We computed shear modulus and elastic constant C44 with RPBE in GPAW for 9 crystals of two elements, and the table gives the results.

| crystal | structure | shear modulus (GPa) | C44 (GPa) |
|---|---|---|---|
| HfPt | CsCl type | 32 | 45.9 |
| AlP | rock salt | 51 | 43.7 |
| InN | rock salt | 90 | 115.2 |
| InAs | rock salt | 25 | 16.3 |
| Si3As4 | P-43m | 37 | 44.8 |
| NiSi2 | fluorite | 46 | 66.6 |
| LaBi | rock salt | 25 | 16.1 |
| ScN | rock salt | 152 | 164.7 |
| GaP | Pa-3 | 50 | 50.2 |

The shear modulus and the elastic constant C44 tend to go up together: where the shear modulus is higher, the elastic constant C44 is mostly higher as well. The tendency does not hold for AlP and HfPt. The shear modulus is 51 GPa for AlP and 32 GPa for HfPt, while the elastic constant C44 is 43.7 GPa and 45.9 GPa respectively, so the elastic constant C44 of AlP is lower. Of all entries, ScN has the highest elastic constant C44, at 164.7 GPa, and LaBi the lowest, at 16.1 GPa.